**Densities of states near the Fermi level of crystals of space group Pmm2**

For this exercise I calculated the densities of states near the Fermi level of 6 crystals of space group Pmm2 with LDA, running Elk 10.4.9, and collected the results in the table below. For the structures themselves I relied on a prior relaxation with r2SCAN. I did not calculate the mean atomic mass. It comes directly from the chemical formula.

```
crystal    DOS within 0.2 eV of the Fermi level (states/eV per atom)  mean atomic mass (u)
HfAlCoCu                                                       0.691                 81.99
Ni3Cu3Sb2                                                      0.530                 76.28
TaAlCoCu                                                       0.656                 82.60
Ni3Cu3Sn2                                                      0.516                 75.52
GaBSbAs                                                        0.049                 69.30
TiAlCoCu                                                       0.761                 49.33
```

The density of states near the Fermi level ranges from 0.049 states/eV per atom for GaBSbAs up to 0.761 states/eV per atom for TiAlCoCu. Among these crystals, knowing the mean atomic mass tells me little about the density of states near the Fermi level. I split the table into the 3 crystals that contain aluminium and the remaining ones. Their mean densities of states near the Fermi level are 0.703 states/eV per atom and 0.365 states/eV per atom.